We calculate the band gaps of 11 crystals that contain phosphorus with SCAN, using VASP 6.6.1, and collect the results in the table below. We relax the crystal structures with PBE before these calculations. Unlike the other values, the mean atomic mass follows directly from the formula.

```
crystal               mean atomic mass (u)  band gap (eV)
Al3Ga3Sb3As2P (P31c)                 69.68            0.5
HfVP2 (Imm2)                         72.84            0.0
Al2GaInP4 (Cm)                       45.30            1.8
Mg2PBr (R3m)                         39.87            0.8
Al4SbAsP2 (Pmm2)                     45.82            1.2
AlIn5SbAs4P (Pm)                     87.79            0.0
GaPO4 (C222_1)                       27.45            4.9
Nb2AsP (Imm2)                        72.93            0.0
AlIn3AsP3 (Pm)                       67.41            1.1
MgIrP2 (R3m)                         69.62            0.0
Cu2PbAsP (P4mm)                      88.04            0.0
```

Most crystals that have a larger band gap show a lower mean atomic mass. Compare Al4SbAsP2 with Mg2PBr: Al4SbAsP2 has the larger band gap, 1.2 eV against 0.8 eV, while its mean atomic mass of 45.82 u is higher than the 39.87 u of Mg2PBr. Averaging the band gap gives 2.4 eV over the 3 crystals that contain gallium and 0.4 eV over the others.